# Crystals that contain oxygen and their calculated net spin moments per atom

Table 1 gives calculated values of net spin moments per atom for 7 crystals that contain oxygen. The calculations used optB88-vdW and were run in SIESTA. The crystal structures were relaxed beforehand with PBE+D3(BJ). Mean atomic masses are fixed by the composition. They do not depend on the calculations.

```
crystal        structure  mean atomic mass (u)  net moment per atom (μB)
Cd3Cu2Sn3O8         P4mm                    59                      0.00
Al2CuSiO6          P-3m1                    24                      0.10
Sr2CdFe2Sb2O8     I4/mmm                    51                      0.36
Sr2MgFe2Sb2O8     I4/mmm                    46                      0.37
Sr2ZnFe2Sb2O8     I4/mmm                    48                      0.37
Ca2FeClO3         P4/nmm                    31                      0.60
Sr3Fe2Br2O5       I4/mmm                    51                      0.64
```

The net spin moment per atom varies without a clear dependence on the mean atomic mass. At 0.64 μB, the net spin moment per atom of Sr3Fe2Br2O5 is the largest in the set. At 0.00 μB, that of Cd3Cu2Sn3O8 is the smallest. A mean net spin moment per atom of 0.43 μB is found for the 4 crystals that contain strontium. The other crystals give a mean of 0.23 μB.